For 11 crystals that contain oxygen, the minimum direct gaps were calculated with r2SCAN using VASP, and the results are given below. The crystal structures were relaxed beforehand with a different method, PBEsol. Unlike the other columns, the mean atomic mass comes directly from the formula, not from the calculations.

| crystal | structure | minimum direct gap (eV) | mean atomic mass (u) |
|---|---|---|---|
| TiMnO3 | R3c | 1.343 | 30.2 |
| Mg2CdO3 | P6_3mc | 1.547 | 34.8 |
| MnCr2O4 | I4_1md | 2.159 | 31.8 |
| Mg6SO5 | P2/m | 2.744 | 21.5 |
| ScBiO3 | Cm | 2.797 | 60.4 |
| LuGa2InO6 | P-3m1 | 2.823 | 52.5 |
| TaNbH2O6 | R3 | 3.186 | 37.2 |
| ZrO2 | rutile | 4.183 | 41.1 |
| LaTaO4 | P2/c | 4.641 | 64.0 |
| LaScHf2O7 | C2 | 4.898 | 59.3 |
| LuBO3 | R-3c | 6.113 | 46.8 |

Crystals with a larger minimum direct gap mostly have a higher mean atomic mass as well, though not without exception. Against this tendency, ZrO2 combines a larger minimum direct gap than ScBiO3 (4.183 eV against 2.797 eV) with a mean atomic mass that is lower (41.1 u against 60.4 u).